**Calculated effective electron mass and band gap for crystals that contain tin**

Using GPAW with TASK, we obtained the effective electron mass and band gap of 11 crystals that contain tin, listed in the table below. Structures used here come from earlier relaxations with r2SCAN. No calculation was needed for the mean atomic mass, which follows from the formula.

| crystal | structure | electron mass (mₑ) | mean atomic mass (u) | band gap (eV) |
|---|---|---|---|---|
| CdCuAgSnSe4 | I-4 | 0.073 | 89.80 | 0.4 |
| ZnCdSn2As4 | I-4 | 0.039 | 89.36 | 0.6 |
| Ga2CdSnAs4 | I-42m | 0.047 | 83.78 | 0.7 |
| In2CdSnP4 | I-42m | 0.112 | 73.08 | 1.5 |
| GeSnC2 | Cm | 0.183 | 53.84 | 2.6 |
| Ge3SnO8 | C2/m | 0.264 | 38.72 | 2.8 |
| TiGeSn2O8 | Cmm2 | 1.175 | 40.49 | 2.8 |
| SrSnO3 | cubic perovskite | 0.248 | 50.87 | 3.0 |
| SrCaSn2O6 | Imm2 | 0.381 | 46.11 | 3.6 |
| SnSiO4 | P2_1/c | 0.363 | 35.13 | 3.9 |
| K2SnCl6 | P2_1/c | 1.107 | 45.51 | 4.1 |

The table shows a tendency for the effective electron mass to rise along with the band gap. SnSiO4 and TiGeSn2O8 go against this tendency. SnSiO4 has the larger band gap (3.9 eV against 2.8 eV), yet its effective electron mass, 0.363 mₑ, is smaller than that of TiGeSn2O8, 1.175 mₑ. At the top of the band gap range stands K2SnCl6 with 4.1 eV. At the bottom stands CdCuAgSnSe4 with 0.4 eV.